**A comparison of density, minimum direct gap and volume per atom in crystals that contain caesium**

The table gives calculated values of the density, minimum direct gap and volume per atom for 9 crystals that contain caesium. The calculations were done in GPAW with SCAN. Unlike the other columns, the mean atomic mass was not calculated in the runs but simply worked out from the formula.

| crystal | density (g/cm³) | minimum direct gap (eV) | mean atomic mass (u) | volume per atom (Å³) |
|---|---|---|---|---|
| CsTlI2 (P-3m1) | 4.9 | 3.32 | 147.77 | 50.12 |
| CsPbBr3 (cubic perovskite) | 4.6 | 1.87 | 115.96 | 41.45 |
| CsSnBr3 (cubic perovskite) | 4.1 | 0.67 | 98.27 | 39.61 |
| Cs2NaBiBr6 (Fm-3m) | 4.4 | 3.48 | 97.72 | 37.18 |
| CsGeBr3 (cubic perovskite) | 4.3 | 0.67 | 89.05 | 34.01 |
| Cs2PtC2 (P-3m1) | 5.6 | 1.38 | 96.98 | 28.89 |
| CsCdF3 (cubic perovskite) | 5.6 | 5.29 | 60.46 | 17.79 |
| CsKPtF6 (F-43m) | 5.1 | 3.46 | 53.45 | 17.53 |
| CsKPdF6 (F-43m) | 4.2 | 2.93 | 43.60 | 17.32 |

As a rough trend, the volume per atom is larger for crystals whose mean atomic mass is higher. An exception is Cs2PtC2: its mean atomic mass is higher than that of CsGeBr3 (96.98 u against 89.05 u), yet its volume per atom is smaller (28.89 Å³ against 34.01 Å³).

A mean volume per atom of 17.55 Å³ is found for the 3 crystals that contain fluorine, while the other crystals have a mean of 38.54 Å³. Among these crystals, the volume per atom is largest for CsTlI2 (50.12 Å³) and smallest for CsKPdF6 (17.32 Å³). For CsGeBr3 34.01 Å³, CsSnBr3 39.61 Å³, CsPbBr3 41.45 Å³, where only one element is replaced by the next one down its group, the volume per atom goes up with each step.